We calculated bulk moduli for 15 crystals of two elements with LDA, using the unnamed plane-wave code, and put the results in the table below. The mean atomic mass is fixed by the formula alone and isn't an output of the calculations.

```
crystal	bulk modulus (GPa)	mean atomic mass (u)
FeF2 (rutile)	124	31
Co2C (Pnnm)	311	43
MgCu2 (Fd-3m)	118	50
Mg2Rh (I4/mmm)	64	51
Fe3Co (P4/mmm)	241	57
RuN (F-43m)	308	58
LiI (rock salt)	26	67
SnS (F-43m)	40	75
Nb3Au (Cmmm)	202	119
LaRh (Cmcm)	91	121
LuAg2 (I4/mmm)	109	130
CuAu (R-3m)	187	130
SnBi (Cmmm)	58	164
YPt3 (Pm-3m)	211	169
PrPt2 (Fd-3m)	186	177
```

As far as this table goes, bulk modulus and mean atomic mass look unrelated. The highest bulk modulus in the table belongs to Co2C, at 311 GPa, and the lowest to LiI, at 26 GPa.